For 7 crystals of space group P6_222, the lattice parameter c, volume per atom, density of states near the Fermi level and density were calculated with revTPSS using VASP, and the results are gathered in the following table.

| crystal | c (Å) | volume per atom (Å³) | DOS within 0.2 eV of the Fermi level (states/eV per atom) | density (g/cm³) |
|---|---|---|---|---|
| VSi2 | 6.32 | 12.415 | 0.57 | 4.78 |
| VGa2 | 6.54 | 14.490 | 0.84 | 7.27 |
| Al2W | 6.75 | 15.054 | 0.73 | 8.74 |
| WGe2 | 6.77 | 14.860 | 0.25 | 12.26 |
| VAs2 | 7.03 | 15.036 | 0.71 | 7.39 |
| WAs2 | 7.46 | 15.812 | 0.52 | 11.68 |
| VPb2 | 7.56 | 22.213 | 0.68 | 11.60 |

The highest density in the table is found for WGe2, namely 12.26 g/cm³, and the lowest for VSi2, namely 4.78 g/cm³. Looking across the table, the density is mostly higher where the lattice parameter c is larger, even if this does not hold for every pair of crystals. An exception can be seen in VPb2 compared with WGe2, since VPb2 has a larger lattice parameter c (7.56 Å as opposed to 6.77 Å) but a lower density (11.60 g/cm³ as opposed to 12.26 g/cm³). For the 4 crystals that contain vanadium, the density averages 7.76 g/cm³, whereas for the remaining crystals it averages 10.89 g/cm³. Al2W and WGe2 share almost the same lattice parameter c (6.75 Å as against 6.77 Å), and yet the density of Al2W, 8.74 g/cm³, stands clearly apart from the 12.26 g/cm³ of WGe2.